This exercise uses calculated data for 8 crystals of space group P-6m2. The table gives minimum direct gap and volume per atom, obtained with AM05 in VASP. Note on the mass column: it comes from the formula alone, not from the calculations.

```
crystal     minimum direct gap (eV)  mean atomic mass (u)  volume per atom (Å³)
Y2Te2O                        0.785                  89.8                 26.94
Na2LiCuTe2                    0.725                  61.9                 24.27
SiGe3                         0.262                  61.5                 22.30
SiGe2                         0.189                  57.8                 22.01
SiGe                          0.495                  50.4                 21.27
Na2LiCuSe2                    0.298                  45.7                 20.12
Na2LiCuS2                     0.618                  30.1                 17.80
Al2CO                         1.884                  20.5                 10.50
```

Look at the column for the volume per atom. Its largest entry, 26.94 Å³, is that of Y2Te2O. Its smallest entry, 10.50 Å³, is that of Al2CO. In this table the volume per atom and the mean atomic mass put the crystals in the same sequence. Not a single crystal is out of place. Look at Na2LiCuS2 17.80 Å³, Na2LiCuSe2 20.12 Å³, Na2LiCuTe2 24.27 Å³. The crystals differ only in one element, which descends its group. The volume per atom increases throughout. Calculations of this kind do not tell us whether all of these crystals can be made. Some of them exist only on paper.